For 17 crystals of two elements, the Fermi velocity and degree of spin polarisation near the Fermi level were calculated with MS2 using VASP 6.6.1, and the results are collected below. All calculations used structures relaxed beforehand with PBEsol.

```json
[
  {"crystal": "FeNi", "structure": "R-3m", "mean Fermi velocity (×10⁵ m/s)": 3.79, "degree of spin polarisation (%)": 64},
  {"crystal": "CoRh", "structure": "WC type", "mean Fermi velocity (×10⁵ m/s)": 4.16, "degree of spin polarisation (%)": 36},
  {"crystal": "FePt2", "structure": "I4/mmm", "mean Fermi velocity (×10⁵ m/s)": 5.96, "degree of spin polarisation (%)": 29},
  {"crystal": "FeNi", "structure": "CsCl type", "mean Fermi velocity (×10⁵ m/s)": 3.61, "degree of spin polarisation (%)": 71},
  {"crystal": "FeCo", "structure": "CsCl type", "mean Fermi velocity (×10⁵ m/s)": 4.72, "degree of spin polarisation (%)": 52},
  {"crystal": "FePt", "structure": "R-3m", "mean Fermi velocity (×10⁵ m/s)": 4.89, "degree of spin polarisation (%)": 50},
  {"crystal": "FeRu", "structure": "CsCl type", "mean Fermi velocity (×10⁵ m/s)": 4.89, "degree of spin polarisation (%)": 19},
  {"crystal": "FeCo", "structure": "Cmmm", "mean Fermi velocity (×10⁵ m/s)": 5.43, "degree of spin polarisation (%)": 42},
  {"crystal": "FePt", "structure": "CsCl type", "mean Fermi velocity (×10⁵ m/s)": 3.96, "degree of spin polarisation (%)": 72},
  {"crystal": "MnAs", "structure": "P6_3/mmc", "mean Fermi velocity (×10⁵ m/s)": 4.41, "degree of spin polarisation (%)": 4},
  {"crystal": "MnFe3", "structure": "P2/m", "mean Fermi velocity (×10⁵ m/s)": 4.07, "degree of spin polarisation (%)": 27},
  {"crystal": "CoPt", "structure": "R-3m", "mean Fermi velocity (×10⁵ m/s)": 4.05, "degree of spin polarisation (%)": 68},
  {"crystal": "FeRu", "structure": "R-3m", "mean Fermi velocity (×10⁵ m/s)": 4.82, "degree of spin polarisation (%)": 3},
  {"crystal": "MnAs", "structure": "zinc blende", "mean Fermi velocity (×10⁵ m/s)": 5.40, "degree of spin polarisation (%)": 8},
  {"crystal": "Mn3Sn", "structure": "I4/mmm", "mean Fermi velocity (×10⁵ m/s)": 3.36, "degree of spin polarisation (%)": 70},
  {"crystal": "CrN", "structure": "rock salt", "mean Fermi velocity (×10⁵ m/s)": 2.35, "degree of spin polarisation (%)": 74},
  {"crystal": "FePd", "structure": "CsCl type", "mean Fermi velocity (×10⁵ m/s)": 3.63, "degree of spin polarisation (%)": 73}
]
```

A higher Fermi velocity mostly goes with a lower degree of spin polarisation near the Fermi level, though not in every case. FeCo (Cmmm) runs against this trend: its Fermi velocity is higher than that of MnAs (P6_3/mmc) (5.43 ×10⁵ m/s against 4.41 ×10⁵ m/s), yet its degree of spin polarisation near the Fermi level is higher (42 % against 4 %). The comparison of FePt2 with FeRu (R-3m) also runs against the tendency. FePt2 has a higher Fermi velocity, 5.96 ×10⁵ m/s compared with 4.82 ×10⁵ m/s, while its degree of spin polarisation near the Fermi level, 29 %, is higher than that of FeRu (R-3m), 3 %. CrN has the highest degree of spin polarisation near the Fermi level (74 %) and FeRu (R-3m) the lowest degree of spin polarisation near the Fermi level (3 %).